### Calculated band gaps in crystals that contain phosphorus

Calculated band gaps are given here for 9 crystals that contain phosphorus. The method is PW91, and the program is FLEUR. The crystal structures had been relaxed beforehand with LDA. Mean atomic masses come from the chemical formula alone.

| crystal | band gap (eV) | mean atomic mass (u) |
|---|---|---|
| RbGaCuP2 (P-4m2) | 0.000 | 56.14 |
| In2AsP (P-4m2) | 0.255 | 83.88 |
| Ga4SbP3 (P-43m) | 0.443 | 61.70 |
| GaInP2 (P-4m2) | 1.079 | 61.62 |
| Ga2AsP (P-4m2) | 1.204 | 61.34 |
| Al2AsP (P-4m2) | 1.225 | 39.96 |
| Al3AsP2 (P3m1) | 1.335 | 36.30 |
| Ga3AsP2 (P3m1) | 1.340 | 57.67 |
| AlP (zinc blende) | 1.571 | 28.98 |

The band gap is largest for AlP (1.571 eV). It is smallest for RbGaCuP2 (0.000 eV). The mean atomic mass and the band gap tend to move in opposite directions in this table. Compare GaInP2 with RbGaCuP2. The mean atomic mass of GaInP2 is higher: 61.62 u against 56.14 u. The band gap of GaInP2 is larger: 1.079 eV against 0.000 eV.